Using SevenNet-0 calculations run in SevenNet, the longitudinal speed of sound, Young's modulus and lattice parameter a were determined for 15 crystals with the antifluorite structure. The results are shown below.

```
crystal  longitudinal speed of sound (km/s)  Young's modulus (GPa)  a (Å)
In2Cd                                 2.629                   15.2   6.99
In2Au                                 2.480                   24.3   6.69
Ga2Au                                 2.849                   26.9   6.21
Mg2Sb                                 3.793                   28.5   6.88
Mg2Pb                                 3.142                   35.8   6.92
K2O                                   4.467                   37.0   6.47
Mg2Sn                                 4.037                   39.8   6.82
Al2Au                                 4.188                   51.3   6.06
Be2Ge                                 5.521                   52.0   5.44
Mg2Si                                 6.477                   57.5   6.36
Fe2Ni                                 4.622                   60.2   5.43
Al2Pt                                 4.540                   77.6   5.95
Al2Cu                                 6.010                   85.0   5.77
Pd2Si                                 5.132                  120.0   5.74
Co2P                                  6.222                  153.4   5.17
```

In these crystals, a higher Young's modulus generally goes along with a higher longitudinal speed of sound. The trend does not hold for every pair. For Pd2Si the Young's modulus is 120.0 GPa, higher than the 57.5 GPa of Mg2Si, but the longitudinal speed of sound of Pd2Si is 5.132 km/s, which is lower than the 6.477 km/s found for Mg2Si.